The 18 point defects in crystals that contain molybdenum in the table below were calculated with GFN1-xTB in tblite, and for each we give the outward shift of the neighbours and maximum shift of a host atom.

| crystal | crystal structure | defect | mean outward shift of neighbours (Å) | max. shift of a host atom (Å) |
|---|---|---|---|---|
| W2Mo2Se7S | P3m1 | S-on-W antisite (site 2 of 2), cell of 36 atoms | 0.05 | 0.3 |
| WMoSeS3 | P3m1 | W vacancy, cell of 23 atoms | 0.04 | 0.1 |
| W2MoSe2S4 | – | Se-on-W antisite (next to 4 S and 2 Se), sheet, cell of 27 atoms | 0.04 | 0.2 |
| NbW2MoS8 | Pmm2 | Nb-on-W antisite (site 1 of 2), cell of 24 atoms | 0.03 | 0.1 |
| MoS3 | Imma | Mo-on-S antisite (2-fold site), cell of 32 atoms | 0.03 | 0.6 |
| W2Mo2SeS7 | Cm | Se-on-W antisite (next to 6 S), cell of 24 atoms | 0.02 | 0.1 |
| MoSeS | P-6m2 | Se-on-S antisite, +2% biaxial strain in the (0001) plane, cell of 24 atoms | 0.02 | 0.0 |
| W2Mo2Se5S3 | P3m1 | S-on-Mo antisite (next to 6 Se), cell of 36 atoms | 0.01 | 0.5 |
| NbMoS4 | R3m | Nb vacancy, cell of 23 atoms | 0.00 | 0.1 |
| W2MoS6 | – | S-on-Mo antisite, sheet, cell of 36 atoms | -0.01 | 0.1 |
| W3MoS8 | P-6m2 | S-on-W antisite (site 2 of 2), cell of 48 atoms | -0.01 | 0.1 |
| NbMo3S8 | Pmm2 | Nb-on-Mo antisite (site 3 of 3), cell of 24 atoms | -0.02 | 0.0 |
| NbWMo2S8 | P3m1 | W-on-Mo antisite (site 2 of 2), cell of 36 atoms | -0.03 | 0.0 |
| WMoS4 | P-6m2 | S vacancy (next to 3 W), +2.25% biaxial strain in the (0001) plane, cell of 23 atoms | -0.06 | 0.1 |
| MoS2 | – | S vacancy, sheet, cell of 35 atoms | -0.07 | 0.2 |
| WMoSe2S2 | P3m1 | S vacancy (site 1 of 4), cell of 35 atoms | -0.12 | 0.2 |
| WMoSe4 | P-6m2 | Mo vacancy, −1.6% biaxial strain in the (0001) plane, cell of 23 atoms | -0.17 | 0.3 |
| TaWMo2Se8 | Pmm2 | Se vacancy (site 1 of 4), cell of 23 atoms | -0.28 | 0.4 |

The outward shift of the neighbours and the maximum shift of a host atom do not appear to be related in any systematic way here. The outward shift of the neighbours is largest for the S-on-W antisite in W2Mo2Se7S (0.05 Å) and smallest for the Se vacancy in TaWMo2Se8 (-0.28 Å).